Elemental crystals and their calculated volume per atom and density

The following table gives volume per atom and density for 11 elemental crystals. The values were obtained from r2SCAN calculations performed with the unnamed plane-wave code.

| crystal | volume per atom (Å³) | density (g/cm³) |
|---|---|---|
| N (Pa-3) | 23.3 | 1.00 |
| Na (R-3m) | 37.5 | 1.02 |
| Rb (Pnma) | 97.3 | 1.46 |
| P (C2/m) | 28.8 | 1.79 |
| Cl (R-3m) | 30.8 | 1.91 |
| Al (Fmmm) | 17.7 | 2.53 |
| Al (Pm-3n) | 16.3 | 2.75 |
| Cr (bcc) | 11.3 | 7.61 |
| Cu (Cmcm) | 12.0 | 8.80 |
| Co (Pm-3n) | 10.2 | 9.57 |
| Pt (Cmcm) | 15.4 | 20.98 |

Among the crystals listed, Rb has the largest volume per atom (97.3 Å³) and Co the smallest (10.2 Å³). As a rule, though not without exception, the crystals with a higher density show a smaller volume per atom. Rb and N run against this tendency. The density of Rb is higher (1.46 g/cm³ against 1.00 g/cm³), yet its volume per atom is larger (97.3 Å³ against 23.3 Å³). In comparison with N, the crystal Rb has more volume per atom yet a higher density. The reason is the mean atomic mass: 85.5 u for Rb and 14.0 u for N.